# Calculated maximum atomic spin moments of crystals that contain oxygen

Using HSE03 as implemented in the unnamed plane-wave code, the maximum atomic spin moments were calculated for 19 crystals that contain oxygen. The results are shown below. A relaxation with PBE preceded these calculations and provided the crystal structures. The mean atomic mass in the table is simply derived from the formula of each crystal.

| crystal | structure | mean atomic mass (u) | max. spin moment of an atom (μB) |
|---|---|---|---|
| FeCuTeO | P3m1 | 65.75 | 3.4 |
| HfV2WO8 | P2 | 49.35 | 1.5 |
| TiNbMo2O8 | C2/m | 38.39 | 1.1 |
| Sr2HfRuO6 | C2/m | 55.08 | 1.2 |
| Co2RuO4 | Imma | 40.42 | 2.5 |
| YNiO3 | Pnma | 39.12 | 1.2 |
| CdCu3O4 | P3m1 | 45.88 | 0.8 |
| BaCu2GeO4 | P-3m1 | 50.13 | 0.2 |
| TiNbO4 | P-42_1m | 34.13 | 0.5 |
| AlCo4SiO8 | F-43m | 29.91 | 2.8 |
| ZnCuO2 | P-6m2 | 40.23 | 0.1 |
| Sr2RuSnO6 | I4/m | 49.10 | 1.2 |
| AlCo2O4 | spinel | 29.83 | 2.9 |
| Ti3WO8 | P1 | 37.95 | 0.6 |
| KTi2TaO6 | P4mm | 41.18 | 1.2 |
| NiO | NiAs type | 37.35 | 1.7 |
| SrRuO3 | Imma | 47.34 | 1.2 |
| Co2PtO4 | Imma | 53.85 | 2.6 |
| Pt3RhO8 | P2/m | 68.01 | 0.4 |

The largest maximum atomic spin moment in the table is that of FeCuTeO, at 3.4 μB. At the other end stands ZnCuO2, with 0.1 μB. For this set, the mean atomic mass and the maximum atomic spin moment appear to be unrelated. Compare Co2RuO4 with ZnCuO2. Their mean atomic masses are almost equal, 40.42 u and 40.23 u, while their maximum atomic spin moments differ clearly: 2.5 μB against 0.1 μB.